## Films that contain germanium, calculated minimum direct gap and ionisation energy

This table holds calculated minimum direct gap and ionisation energy for 8 films that contain germanium. The method was LDA, and the program was SIESTA. The input structures had been relaxed with PBEsol first.

```
crystal        crystal structure              film  minimum direct gap (eV)  ionisation energy (eV)
GeSnTe2(110)              P4/mmm            12.2 Å                     0.50                    4.35
SiGe3(100)                 P-4m2  13.9 Å, H-capped                     0.82                    4.40
Si3Ge2Sn(100)               Imm2   8.0 Å, H-capped                     0.87                    4.47
SiGe(001)                   C2/c  11.1 Å, H-capped                     1.14                    4.92
Si2Ge(11-20)               P-3m1   3.9 Å, H-capped                     2.03                    5.10
Si5Ge(100)                 I-4m2   3.9 Å, H-capped                     2.05                    5.13
MgGeO3(0001)                 R-3            18.3 Å                     3.85                    5.97
GeO2(100)                 rutile             8.9 Å                     1.99                    8.54
```

Top of the range in ionisation energy: GeO2(100), 8.54 eV. Bottom: GeSnTe2(110), 4.35 eV. In most cases, where the ionisation energy is higher, the minimum direct gap is larger.

GeO2(100) goes against this. Its ionisation energy is higher than that of Si5Ge(100) (8.54 eV against 5.13 eV). Yet its minimum direct gap is smaller (1.99 eV against 2.05 eV). Among the 5 crystals that contain silicon, the mean ionisation energy is 4.80 eV. Among the others it is 6.29 eV.